## Table of defect formation energy and maximum atomic spin moment for cobalt vacancies

The table listed the defect formation energy and maximum atomic spin moment of 8 cobalt vacancies, calculated with PBEsol in GPAW.

\begin{tabular}{lrrrr}
\hline
crystal & crystal structure & defect & defect formation energy (eV) & max. spin moment of an atom (μB) \\
\hline
CoO & R-3m & Co vacancy, cell of 27 atoms & -2.1 & 2.338 \\
AlCo & R-3m & Co vacancy, cell of 31 atoms & 1.4 & 0.727 \\
Cr2CoO4 & spinel & Co vacancy, cell of 27 atoms & -0.2 & 2.580 \\
CoAgO2 & P6\_3/mmc & Co vacancy, cell of 31 atoms & 3.8 & 0.550 \\
Co3O4 & Fd-3m & Co vacancy (4-fold site), cell of 27 atoms & -1.2 & 2.365 \\
NaCoO2 & P6\_3/mmc & Co vacancy, cell of 31 atoms & 3.4 & 0.568 \\
TaCo2 & R-3m & Co vacancy (site 2 of 2), +1\% biaxial strain in the (111) plane, cell of 23 atoms & 2.4 & 0.083 \\
FeCo6Pt & P4/mmm & Co vacancy (next to 8 Co and 4 Pt), cell of 31 atoms & 1.4 & 2.504 \\
\hline
\end{tabular}

Of the crystals listed, the Co vacancy in Cr2CoO4 had the largest maximum atomic spin moment, 2.580 μB, and the Co vacancy in TaCo2 had the smallest maximum atomic spin moment, 0.083 μB. A larger maximum atomic spin moment mostly went together with a lower defect formation energy. Compared with the Co vacancy in CoO, the Co vacancy in Cr2CoO4 had a larger maximum atomic spin moment, 2.580 μB against 2.338 μB, but a higher defect formation energy, -0.2 eV against -2.1 eV, contrary to the tendency.